Calculations with PW91, carried out in Quantum ESPRESSO, provide the lattice parameter c and density of the 7 crystals of space group P-4m2 listed in the table below.

| crystal | c (Å) | density (g/cm³) |
|---|---|---|
| ZrHfO4 | 5.253 | 8.11 |
| YTaO4 | 5.428 | 7.95 |
| In2AsN | 5.654 | 6.02 |
| Na2InAuP2 | 7.193 | 5.35 |
| Mg2CdAs2 | 7.108 | 4.66 |
| Na2InAgP2 | 7.180 | 4.19 |
| Na2InCuP2 | 7.119 | 3.91 |

The density and the lattice parameter c tend to move in opposite directions: crystals with a higher density mostly show a smaller lattice parameter c. Na2InAuP2 departs from this tendency: its density is higher than that of Na2InCuP2 (5.35 g/cm³ against 3.91 g/cm³), yet its lattice parameter c is larger (7.193 Å against 7.119 Å).

Replacing one element by the next member of its group, as in Na2InCuP2 3.91 g/cm³, Na2InAgP2 4.19 g/cm³, Na2InAuP2 5.35 g/cm³, raises the density at each step. Among these crystals, the density is highest for ZrHfO4 (8.11 g/cm³) and lowest for Na2InCuP2 (3.91 g/cm³).